Calculated mean nearest-neighbour distance and layer spacing of sheets that contain lutetium

The table lists the mean nearest-neighbour distance and layer spacing of 6 sheets that contain lutetium, calculated with PBE+D3(BJ) in VASP 6.6.1.

| crystal | form | mean nearest-neighbour distance (Å) | layer spacing (Å) |
|---|---|---|---|
| LaLuTe6 | 2 layers | 3.110 | 12.7400 |
| LaLuGeI2 | parallel, I over Lu | 3.025 | 10.5846 |
| LuNbSe6 | 2 layers | 2.585 | 9.4950 |
| LuTaSe2S2 | 2 layers | 2.525 | 5.8528 |
| LuScBr2O2 | 2 layers | 2.434 | 8.3181 |
| LuNbS6 | 2 layers | 2.311 | 9.0185 |

Where the layer spacing is larger, the mean nearest-neighbour distance is mostly larger too. The tendency does not hold for LuNbS6 and LuTaSe2S2. Although LuNbS6 has the larger layer spacing of the two (9.0185 Å, 5.8528 Å), its mean nearest-neighbour distance of 2.311 Å is smaller than the 2.525 Å of LuTaSe2S2. The layer spacing ranges from 5.8528 Å for LuTaSe2S2 to 12.7400 Å for LaLuTe6.